## Formation energy and volume per atom calculated for crystals that contain bismuth

Using the unnamed code, the formation energy and volume per atom were calculated at the r2SCAN level for 10 crystals that contain bismuth, and the values are summarised in the following table. It should be borne in mind that the mean atomic mass is determined by the formula and not by the calculations.

```
crystal	structure	mean atomic mass (u)	formation energy (eV/atom)	volume per atom (Å³)
Pb2Bi	P6/mmm	208	0.13	31.264
Ca3TiBi2C	P-6m2	85	-0.33	25.980
InSnBi	I4mm	148	0.16	28.564
NbBiO4	Cmmm	61	-2.12	14.121
AlGa2Bi2N5	I-4m2	65	0.01	14.393
NbSn2BiO6	Amm2	64	-1.75	16.578
K3In3Bi2	P-6m2	110	-0.15	37.952
TaNb2Bi3	Cm	166	0.35	22.946
TlBiTe2	R-3m	167	-0.36	35.672
KTi2BiO6	P4/mmm	44	-2.62	11.824
```

Broadly speaking, the mean atomic mass follows the formation energy: where one is higher, the other is usually higher. The comparison of AlGa2Bi2N5 with TlBiTe2 runs counter to this trend. Although AlGa2Bi2N5 has the higher formation energy of the two (0.01 eV/atom against -0.36 eV/atom), its mean atomic mass is lower (65 u against 167 u). TaNb2Bi3 shows the highest formation energy (0.35 eV/atom) and KTi2BiO6 the lowest (-2.62 eV/atom).